Below are maximum atomic spin moments of 18 crystals that contain fluorine, calculated with r2SCAN using VASP. Before these calculations, all structures had been relaxed with PBE+U. The mean atomic mass follows directly from each formula and is not a result of the calculations.

```
crystal      structure  max. spin moment of an atom (μB)  mean atomic mass (u)
NaMnZn2F7         Imma                              4.65                    31
VMnAuF6         P4_2nm                              4.62                    46
NaCaFeF6         P-31c                              4.29                    26
Na4MnCu3F12      Im-3m                              4.22                    28
FeHg3OF6        P6_3mc                              4.07                    72
Rb3MgFe2F9    P6_3/mmc                              3.69                    38
Na2CaCoF7         Ima2                              3.25                    25
RbCo2F7           Cmmm                              3.17                    34
Cr3TlF10         Fm-3m                              3.06                    39
V2CoO3F6            C2                              2.98                    27
CsK2Cr2F9        P-62c                              2.84                    35
K2MnF6          P6_3mc                              2.82                    27
VCrO2F4           P3_1                              2.21                    26
CaNiAgF6         P-31c                              1.85                    36
NiSnF4            C2/c                              1.76                    42
Ni3Sb4O6F6       I-43m                              1.74                    46
Cs2RbNi2F9    P6_3/mmc                              1.01                    46
Li4VF8              P2                              0.97                    18
```

Sorting the table by maximum atomic spin moment leaves the mean atomic mass without any clear pattern.